**Sheets that contain selenium: work function and density of states near the Fermi level**

The table below lists the work function and density of states near the Fermi level of 10 sheets that contain selenium, all calculated with r2SCAN in VASP. Before these calculations, the crystal structures were relaxed with a different method, PBE+D3(BJ).

| crystal | form | work function (eV) | DOS within 0.2 eV of the Fermi level (states/eV per atom) |
|---|---|---|---|
| TaPtSeS3 | 2 layers | 5.012 | 0.59 |
| ZrSnSe4 | 2 layers | 6.090 | 0.16 |
| TaSbSe4 | single layer | 5.508 | 0.28 |
| YNbSe4 | single layer | 5.908 | 0.15 |
| TiSnSe2S2 | 2 layers | 6.098 | 0.19 |
| ZrSnSe2S2 | 2 layers | 6.148 | 0.12 |
| ReMoSe4 | single layer | 4.498 | 0.40 |
| Hf2TaSeS5 | single layer | 5.126 | 0.29 |
| TaSe2 | 5 layers | 4.786 | 0.56 |
| TiSn2Se6 | 2 layers | 5.829 | 0.14 |

There is a tendency here: the higher the density of states near the Fermi level, the smaller the work function. It does not hold for every pair. Compared with TiSn2Se6, TiSnSe2S2 has the higher density of states near the Fermi level (0.19 states/eV per atom against 0.14 states/eV per atom), yet its work function of 6.098 eV is larger than the 5.829 eV of TiSn2Se6.